Table of lattice parameter a and density: crystals of space group P-3m1 that contain arsenic

Below are calculated values of the lattice parameter a and density for 8 crystals of space group P-3m1 that contain arsenic. The method throughout was PBEsol, run in the unnamed plane-wave code.

| crystal | a (Å) | density (g/cm³) |
|---|---|---|
| GaAl3As4 | 3.74 | 5.117 |
| NbMoAs2 | 3.32 | 8.574 |
| LaAl2As2 | 4.43 | 5.163 |
| MgBe2As2 | 3.76 | 4.071 |
| Ba2Ag2BiAs | 4.76 | 7.285 |
| EuCd2As2 | 4.42 | 7.304 |
| As2O3 | 3.52 | 5.745 |
| BaMg2As2 | 4.46 | 4.225 |

As far as this table goes, knowing the lattice parameter a of a crystal tells one little about its density. For lattice parameter a, the extremes are Ba2Ag2BiAs at 4.76 Å and NbMoAs2 at 3.32 Å, the former being the largest and the latter the smallest in the set. Nearly matching lattice parameter a values, 4.42 Å for EuCd2As2 and 4.46 Å for BaMg2As2, sit alongside a clear difference in density, 7.304 g/cm³ against 4.225 g/cm³.